# Calculated band gap, mean nearest-neighbour distance and density for crystals that contain lead

Below you'll find band gap, mean nearest-neighbour distance and density for 10 crystals that contain lead. These are calculated values. I used VASP with PBEsol+U.

| crystal | structure | band gap (eV) | mean nearest-neighbour distance (Å) | density (g/cm³) |
|---|---|---|---|---|
| TiSnPb2O6 | Fm-3m | 2.58 | 2.1483 | 8.703 |
| HfTiPb2O6 | I4mm | 2.35 | 2.0788 | 9.300 |
| PbS | P6_3/mmc | 1.29 | 2.8547 | 6.327 |
| MnPbO3 | P6_3/mmc | 1.17 | 2.0698 | 8.243 |
| MgPbS2 | P3m1 | 1.06 | 2.5403 | 4.423 |
| ZnPbS2 | P3m1 | 0.69 | 2.4183 | 5.623 |
| HgPbS2 | P3m1 | 0.62 | 2.6124 | 6.616 |
| Ba2FePbO6 | Fm-3m | 0.00 | 2.1513 | 7.624 |
| Ti2Pb2O5 | P4/mmm | 0.00 | 2.1433 | 7.959 |
| MoPbO3 | cubic perovskite | 0.00 | 2.1530 | 9.273 |

Of all these crystals, PbS has the largest mean nearest-neighbour distance and MnPbO3 the smallest. The values are 2.8547 Å and 2.0698 Å. There is a rough inverse trend. A larger mean nearest-neighbour distance mostly comes with a lower density. Compare MoPbO3 with Ti2Pb2O5. MoPbO3 has a larger mean nearest-neighbour distance (2.1530 Å against 2.1433 Å). Its density, though, is higher: 9.273 g/cm³ against 7.959 g/cm³.